**Calculated mean nearest-neighbour distance and density of crystals that contain gallium**

Here we report calculated mean nearest-neighbour distance and density for 15 crystals that contain gallium. All values come from r2SCAN+D4 calculations run in VASP.

| crystal | structure | mean nearest-neighbour distance (Å) | density (g/cm³) |
|---|---|---|---|
| GaSe | rock salt | 2.7232 | 6.1 |
| GaInAg2Te4 | Fmm2 | 2.6963 | 5.9 |
| GaSb | wurtzite | 2.6409 | 5.6 |
| AlGaIn2Te2Se2 | Pm | 2.5733 | 5.1 |
| GaSb | R-3m | 2.5541 | 5.5 |
| AlGa3BiAs3 | Amm2 | 2.4825 | 5.6 |
| GaAs | wurtzite | 2.4417 | 5.3 |
| Ga2SbP | P3m1 | 2.4324 | 5.0 |
| GaBSb2 | P-4m2 | 2.4114 | 5.9 |
| Ga2SbN | P-4m2 | 2.1918 | 6.1 |
| GaBAsP | P3m1 | 2.1543 | 4.6 |
| Ga2AsN | P-4m2 | 2.1320 | 5.8 |
| GaInAg2O4 | P2/m | 2.0417 | 7.3 |
| Ga4PN3 | P-43m | 2.0288 | 5.5 |
| GaAlN2 | P3m1 | 1.9002 | 4.8 |

Of all the entries, GaSe reaches the largest mean nearest-neighbour distance (2.7232 Å), while GaAlN2 has the smallest mean nearest-neighbour distance (1.9002 Å). The density and the mean nearest-neighbour distance do not appear to be related in any systematic way here. Although their density is nearly identical, 5.6 g/cm³ for GaSb (wurtzite) and 5.5 g/cm³ for Ga4PN3, the two differ clearly in mean nearest-neighbour distance, with 2.6409 Å and 2.0288 Å.